This table contains calculated elastic constant C11, mean nearest-neighbour distance and elastic constant C12 for 9 crystals of the CsCl type. Method: SCAN. Code: VASP.

```
crystal,C11 (GPa),mean nearest-neighbour distance (Å),C12 (GPa)
HfRu,417.85,2.7740,116.76
CdAg,94.77,2.8843,93.53
AlPd,229.85,2.6258,151.91
ZrRu,370.38,2.8202,109.15
CuPd,210.19,2.5682,165.89
TiNb,164.88,2.8218,124.79
MgAg,104.10,2.8337,64.79
CaPd,89.01,3.0277,62.30
TiMo,250.73,2.7274,162.15
```

A higher elastic constant C12 mostly goes with a smaller mean nearest-neighbour distance in these crystals. Counter to this, CdAg combines a higher elastic constant C12 than MgAg (93.53 GPa against 64.79 GPa) with a larger mean nearest-neighbour distance (2.8843 Å against 2.8337 Å).